The table below lists the density and volume per atom of 8 crystals of three elements, all calculated with PBE in VASP.

\begin{tabular}{lrrr}
\hline
crystal & structure & density (g/cm³) & volume per atom (Å³) \\
\hline
HfH3F & P4mm & 7.86 & 8.47 \\
Hg2TeF2 & Pbam & 9.95 & 18.92 \\
Sc2ZrAs3 & P6/mmm & 5.23 & 21.49 \\
CsWS3 & cubic perovskite & 6.06 & 22.62 \\
TaAu3P & P4mm & 10.39 & 25.66 \\
Ga2SnSe4 & I422 & 5.15 & 26.44 \\
LiGe6As8 & Fm-3m & 4.04 & 28.57 \\
KZrN & P4/nmm & 2.68 & 29.80 \\
\hline
\end{tabular}

In terms of volume per atom, the table spans from HfH3F, at 8.47 Å³, up to KZrN, at 29.80 Å³. On the whole, the density is lower where the volume per atom is larger, although the trend is not strict. An example of an exception is provided by TaAu3P and HfH3F. The volume per atom is larger for TaAu3P (25.66 Å³) than for HfH3F (8.47 Å³), but the density is higher for TaAu3P, at 10.39 g/cm³ against 7.86 g/cm³. Density is the mean atomic mass divided by the volume per atom, so a larger volume can be offset by heavier atoms. This is what happens for TaAu3P, whose atoms average 161 u, compared with 40 u for HfH3F, making TaAu3P the denser crystal.